Calculated ionisation energy, surface energy and electron affinity for films that contain zinc

The table lists 9 films that contain zinc with their ionisation energy, surface energy and electron affinity. I calculated all values with PBEsol in GPAW 26.7.0 with local orbitals.

| crystal | crystal structure | film | ionisation energy (eV) | surface energy (J/m²) | electron affinity (eV) |
|---|---|---|---|---|---|
| ZnO(100) | P4_2/mnm | 8.3 Å | 5.7 | 0.83 | 4.63 |
| ZnCdTeSe(11-20) | P3m1 | 4.3 Å | 5.7 | 0.25 | 3.07 |
| ZnHgS2(11-20) | P3m1 | 5.9 Å | 6.0 | 0.38 | 4.18 |
| Zn2AsI(11-20) | P3m1 | 6.2 Å | 5.3 | 0.36 | 3.53 |
| Zn2Cd3S5(010) | Cm | 4.0 Å | 6.0 | 0.47 | 3.55 |
| Zn3SeS2(11-20) | P3m1 | 5.8 Å | 5.9 | 0.60 | 3.70 |
| Mg2Zn3Te5(100) | Imm2 | 8.8 Å | 5.5 | 0.38 | 3.36 |
| Zn2CdTe2Se(11-20) | P3m1 | 4.3 Å | 5.5 | 0.29 | 3.02 |
| ZnS(11-20) | wurtzite | 5.7 Å | 6.3 | 0.62 | 3.44 |

Of all entries, ZnO(100) shows the highest surface energy, 0.83 J/m². At the other end is ZnCdTeSe(11-20), with 0.25 J/m². On the whole, the surface energy follows the electron affinity: a larger electron affinity mostly comes with a higher surface energy. ZnHgS2(11-20) and ZnS(11-20) do not fit the tendency. With 4.18 eV against 3.44 eV, ZnHgS2(11-20) has the larger electron affinity, while its surface energy of 0.38 J/m² is lower than the 0.62 J/m² of ZnS(11-20). The crystals that contain tellurium, 3 in number, average 0.31 J/m² in surface energy, while the rest average 0.54 J/m².